We report here the band gap and formation energy of 10 crystals of space group P3m1 that contain oxygen, as calculated at the PBE level in SIESTA 5.4.2. It should be borne in mind that the mean atomic mass is determined by the formula and not by the calculations.

```
crystal        band gap (eV)  formation energy (eV/atom)  mean atomic mass (u)
Tl2CO                  0.000                      0.5570                   109
GaAuO2                 0.000                     -0.6697                    75
MgSn2O3                0.436                     -1.4007                    52
ZrHfVO6                0.000                     -2.9575                    46
MgSnO2                 0.918                     -1.7269                    44
BaSrCaMgGe2O8          3.608                     -2.4615                    40
BeCdO2                 0.000                     -1.5714                    38
BaSrCaMgSi2O8          4.740                     -3.0254                    34
MgCu2O3                0.000                     -1.1126                    33
LiAlO2                 1.919                     -2.4990                    16
```

Of the crystals in the table, 5 contain magnesium. Their mean band gap is 1.940 eV, whereas the remaining crystals average 0.384 eV. Crystals with a larger band gap generally have a lower formation energy. This tendency is not without exceptions. MgSn2O3 has a larger band gap than ZrHfVO6 (0.436 eV against 0.000 eV), yet its formation energy is higher (-1.4007 eV/atom against -2.9575 eV/atom).